# Density of states near the Fermi level and work function across films that contain nickel

We calculated density of states near the Fermi level and work function for 9 films that contain nickel with PW91, using VASP. The table gives the results. The underlying structures come from a prior relaxation with PBE.

```json
[
  {"crystal": "Nb2Ni5Mo3Si5(110)", "crystal structure": "–", "film": "10 Å, Nb at the surface", "DOS within 0.2 eV of the Fermi level (states/eV per atom)": 0.99, "work function (eV)": 4.4},
  {"crystal": "Fe2Ni(001)", "crystal structure": "I4/mmm", "film": "22.2 Å", "DOS within 0.2 eV of the Fermi level (states/eV per atom)": 0.89, "work function (eV)": 4.6},
  {"crystal": "NiPtSi2(010)", "crystal structure": "Pmn2_1", "film": "5.4 Å", "DOS within 0.2 eV of the Fermi level (states/eV per atom)": 0.64, "work function (eV)": 5.1},
  {"crystal": "YNi2Si2(100)", "crystal structure": "I4/mmm", "film": "7.9 Å", "DOS within 0.2 eV of the Fermi level (states/eV per atom)": 0.69, "work function (eV)": 4.2},
  {"crystal": "NiPdGe2(010)", "crystal structure": "P2_1/m", "film": "5.3 Å", "DOS within 0.2 eV of the Fermi level (states/eV per atom)": 0.44, "work function (eV)": 4.4},
  {"crystal": "AlNi(110)", "crystal structure": "CsCl type", "film": "6.1 Å", "DOS within 0.2 eV of the Fermi level (states/eV per atom)": 0.55, "work function (eV)": 4.7},
  {"crystal": "NiMoSi(110)", "crystal structure": "–", "film": "10 Å, Mo at the surface", "DOS within 0.2 eV of the Fermi level (states/eV per atom)": 1.20, "work function (eV)": 4.8},
  {"crystal": "CoNiSiGe(010)", "crystal structure": "Pmn2_1", "film": "10.6 Å", "DOS within 0.2 eV of the Fermi level (states/eV per atom)": 0.76, "work function (eV)": 4.7},
  {"crystal": "CaNi2As2(100)", "crystal structure": "I4/mmm", "film": "6.2 Å", "DOS within 0.2 eV of the Fermi level (states/eV per atom)": 0.57, "work function (eV)": 4.1}
]
```

The density of states near the Fermi level is highest for NiMoSi(110), at 1.20 states/eV per atom, and lowest for NiPdGe2(010), at 0.44 states/eV per atom. The density of states near the Fermi level varies without clear regard to the work function.